Computed densities of states near the Fermi level across crystals that contain tellurium

This table collects 10 crystals that contain tellurium. Their densities of states near the Fermi level were calculated with Quantum ESPRESSO at the LDA level. We started from structures that had been relaxed with rev-vdW-DF2. Mean atomic masses are taken from the formulas and are not part of the calculated output.

\begin{tabular}{lrr}
\hline
crystal & DOS within 0.2 eV of the Fermi level (states/eV per atom) & mean atomic mass (u) \\
\hline
HfPtTe2S2 (Pm) & 0.197 & 115.5 \\
CoTe2 (CdI2 type) & 0.524 & 104.7 \\
NbWTe4 (P-6m2) & 0.574 & 131.2 \\
TaWTe2Se2 (P3m1) & 0.538 & 129.7 \\
NbWTeS3 (P3m1) & 0.474 & 83.4 \\
HfTeSe (P3m1) & 0.216 & 128.4 \\
SnTe (Pnma) & 0.025 & 123.2 \\
NiTe2 (CdI2 type) & 0.562 & 104.6 \\
Hf2TeSeS2 (P3m1) & 0.351 & 104.6 \\
NiTe (R-3m) & 0.585 & 93.1 \\
\hline
\end{tabular}

The density of states near the Fermi level does not follow the mean atomic mass in any obvious pattern within this set. The mean density of states near the Fermi level is 0.255 states/eV per atom for the 3 crystals that contain hafnium and 0.469 states/eV per atom for all the others. Among the crystals in the table, NiTe has the highest density of states near the Fermi level at 0.585 states/eV per atom, and SnTe has the lowest at 0.025 states/eV per atom. With a mean atomic mass of 129.7 u for TaWTe2Se2 and 128.4 u for HfTeSe, the two are almost equal in mean atomic mass. Their density of states near the Fermi level values, 0.538 states/eV per atom and 0.216 states/eV per atom, are not.